For 16 point defects in crystals that contain arsenic, the distance to the site's neighbours, change in volume per atom and density of states near the Fermi level were calculated with PBEsol in Quantum ESPRESSO and collected in the table below.

| crystal | crystal structure | defect | mean distance to neighbours (Å) | change in volume (%) | DOS within 0.4 eV of the Fermi level (states/eV per atom) |
|---|---|---|---|---|---|
| BaFe2AsP | I4mm | Cs-doped, cell of 25 atoms | 3.646 | 1.9 | 0.77 |
| BaTi2As2O | P4/mmm | F-doped, cell of 24 atoms | 2.104 | 1.2 | 0.65 |
| CaFe2As2 | I4/mmm | P-doped, cell of 25 atoms | 2.166 | -1.2 | 0.61 |
| BaRh2As2 | I4/mmm | Cs-doped, cell of 25 atoms | 3.702 | 1.7 | 0.61 |
| NaFeAs | P4/nmm | Co-doped, cell of 24 atoms | 2.325 | 0.1 | 0.52 |
| Rh2As | antifluorite | P-doped, cell of 24 atoms | 2.395 | -1.2 | 0.39 |
| Nb2AsC | P6_3/mmc | 12.5% N | 2.205 | -0.2 | 0.37 |
| Cu3AsS4 | P-43m | Cd-doped, cell of 32 atoms | 2.495 | 3.0 | 0.37 |
| SrCu4As2 | R-3m | 25% Si | 2.696 | -0.4 | 0.29 |
| TaNb3As2P2 | Cm | 25% S | 2.524 | -0.3 | 0.28 |
| YAs | rock salt | Si-doped, cell of 32 atoms | 2.873 | -0.1 | 0.22 |
| In3As2N | P3m1 | 25% S | 2.616 | -0.3 | 0.22 |
| In4SbAs2N | Pmm2 | 12.5% C | 2.183 | -3.7 | 0.18 |
| Ga2AsN | R3m | 25% Te | 2.562 | 4.8 | 0.17 |
| B4AsN3 | Pmm2 | 25% Ge | 2.304 | 48.7 | 0.11 |
| Ga4As3N | P-43m | Se-doped, cell of 32 atoms | 2.524 | 0.5 | 0.08 |

The density of states near the Fermi level ranged from 0.08 states/eV per atom for Se-doped Ga4As3N to 0.77 states/eV per atom for Cs-doped BaFe2AsP. The distance to the site's neighbours of a crystal here gave no useful indication of its density of states near the Fermi level.

Taken separately, the 3 crystals that contain barium averaged 0.68 states/eV per atom in density of states near the Fermi level, while the others averaged 0.29 states/eV per atom. For Cd-doped Cu3AsS4 the distance to the site's neighbours came to 2.495 Å and for Se-doped Ga4As3N to 2.524 Å, almost the same, yet the density of states near the Fermi level was 0.37 states/eV per atom for Cd-doped Cu3AsS4 and 0.08 states/eV per atom for Se-doped Ga4As3N.